Computed outward shift of the neighbours and maximum shift of a host atom for a set of point defects in crystals that contain antimony

Calculations with SevenNet-l3i5+D3(BJ) in SevenNet gave the outward shift of the neighbours and maximum shift of a host atom of 9 point defects in crystals that contain antimony, which the table reports.

| crystal | crystal structure | defect | mean outward shift of neighbours (Å) | max. shift of a host atom (Å) |
|---|---|---|---|---|
| B5SbAs4 | R3m | B vacancy (site 3 of 5), cell of 29 atoms | 0.0 | 0.119 |
| BiSb3Te3Se3 | R3m | Se vacancy (next to 6 Sb), cell of 29 atoms | -0.1 | 0.134 |
| GaInSbAs | R3m | Ga-on-Sb antisite, cell of 28 atoms | -0.2 | 0.191 |
| Sb4Te3Se3 | Pm | Te vacancy (site 1 of 6), cell of 39 atoms | -0.2 | 0.581 |
| Al3SbAs2 | P3m1 | Al vacancy (site 3 of 6), cell of 35 atoms | -0.3 | 0.320 |
| Al2InSb2As | P3m1 | Al vacancy (next to 1 As and 3 Sb), cell of 23 atoms | -0.3 | 0.391 |
| Ga6Sb2As3P | Pmm2 | Ga vacancy (site 3 of 6), cell of 23 atoms | -0.3 | 0.331 |
| Al4SbAs3 | R3m | Al vacancy (site 3 of 4), cell of 31 atoms | -0.3 | 0.359 |
| In3SbAs2 | P3m1 | As vacancy (site 2 of 4), cell of 35 atoms | -0.5 | 0.987 |

Of all entries, the As vacancy in In3SbAs2 has the largest maximum shift of a host atom (0.987 Å) and the B vacancy in B5SbAs4 the smallest maximum shift of a host atom (0.119 Å). Ordering the crystals by maximum shift of a host atom shows that the outward shift of the neighbours is generally smaller where the maximum shift of a host atom is larger. The tendency does not hold for the Te vacancy in Sb4Te3Se3 compared with the Al vacancy in Al3SbAs2. Although the maximum shift of a host atom of the Te vacancy in Sb4Te3Se3 is larger, at 0.581 Å against 0.320 Å, its outward shift of the neighbours of -0.2 Å is larger than the -0.3 Å of the Al vacancy in Al3SbAs2.